# Maximum atomic spin moment, change in volume per atom and maximum gap near the Fermi level for a set of point defects in crystals that contain magnesium

This table collects maximum atomic spin moment, change in volume per atom and maximum gap near the Fermi level for 10 point defects in crystals that contain magnesium, each calculated with PBE in VASP.

```
crystal    crystal structure                      defect  max. spin moment of an atom (μB)  change in volume (%)  max. gap near the Fermi level (eV)
MgZnGe2O6                 R3                    12.5% Ga                             0.076                  0.33                               2.692
MgSiN2                Pna2_1                       25% B                             0.174                 -4.00                               3.733
Mg3Se2S                I-4m2                      10% Sb                             0.261                  1.92                               1.336
MgZn2O3               P6_3mc   N-doped, cell of 36 atoms                             0.436                  0.58                               1.175
MgAlGaO4                 R3m                     6.25% N                             0.515                  1.03                               1.920
MgZn3O4                P-43m  Cu-doped, cell of 32 atoms                             0.574                 -0.27                               0.427
MgZnO2                 P-4m2  Cu-doped, cell of 32 atoms                             0.579                 -0.13                               1.084
Mg5Zn2O7                C2/m                      10% Cu                             0.582                  0.35                               1.394
Mg2ZnO3                P-6m2                      25% Cu                             0.594                 -0.03                               0.201
Mg3MnTe4               P-4m2  Sb-doped, cell of 32 atoms                             4.184                  2.15                               0.242
```

Sorting the table by change in volume per atom leaves the maximum atomic spin moment without any clear pattern. Of all entries, Sb-doped Mg3MnTe4 has the largest change in volume per atom (2.15 %) and MgSiN2 with 25% B the smallest (-4.00 %).